Crystals that contain nitrogen and their calculated phonon-limited resistivity at 300 K, transverse speed of sound and electron–phonon coupling constant

I used the unnamed code with PBEsol to calculate the phonon-limited resistivity at 300 K, transverse speed of sound and electron–phonon coupling constant of 11 crystals that contain nitrogen, and the table lists the results.

| crystal | structure | resistivity from phonons at 300 K (μΩ cm) | transverse speed of sound (km/s) | electron–phonon coupling λ |
|---|---|---|---|---|
| ZrMoN2 | P312 | 65 | 4.5 | 0.6 |
| La3ScN | Pm-3m | 40 | 2.4 | 0.7 |
| HfTi2NbN4 | P-6m2 | 34 | 4.3 | 0.5 |
| ZrHfCN | P3m1 | 26 | 3.9 | 0.5 |
| ZrNb3N4 | Pmm2 | 25 | 4.8 | 0.4 |
| Ti2VCN2 | I4/mmm | 24 | 6.0 | 0.6 |
| HfNb3N4 | P-6m2 | 24 | 4.5 | 0.2 |
| TiTaN2 | P-3m1 | 23 | 4.5 | 0.5 |
| TiTaN2 | P-6m2 | 21 | 4.1 | 0.4 |
| NbMoN2 | Pmm2 | 18 | 4.9 | 0.5 |
| Ta2NbN3 | P-6 | 11 | 3.9 | 0.1 |

Of the crystals in the table, Ti2VCN2 has the highest transverse speed of sound (6.0 km/s) and La3ScN the lowest (2.4 km/s). Across this set, the phonon-limited resistivity at 300 K gives no reliable indication of the transverse speed of sound.